Listed below are 6 crystals of space group P3m1 that contain selenium together with their densities of states near the Fermi level, as calculated with r2SCAN+rVV10 using the unnamed plane-wave code. Before these calculations, all structures were relaxed with rVV10. Unlike the other columns, the mean atomic mass is obtained from the formula rather than from the calculations.

```
crystal	DOS within 0.2 eV of the Fermi level (states/eV per atom)	mean atomic mass (u)
TaReTeSe3	0.6	121.9
TaWTeSe3	0.5	121.6
TaSnTeSe3	0.7	110.7
TaMoTeSe3	0.5	106.9
TaNbTeSe3	0.9	106.4
TaWSe3S	0.4	105.6
```

Of all entries, TaNbTeSe3 shows the highest density of states near the Fermi level and TaWSe3S the lowest, with values of 0.9 states/eV per atom and 0.4 states/eV per atom. Here the density of states near the Fermi level varies without clear regard to the mean atomic mass. TaMoTeSe3 and TaNbTeSe3 have nearly the same mean atomic mass, 106.9 u and 106.4 u, but clearly different values of density of states near the Fermi level, 0.5 states/eV per atom and 0.9 states/eV per atom. Calculations such as these cannot establish that every crystal here can be made, and some of the crystals exist only on paper.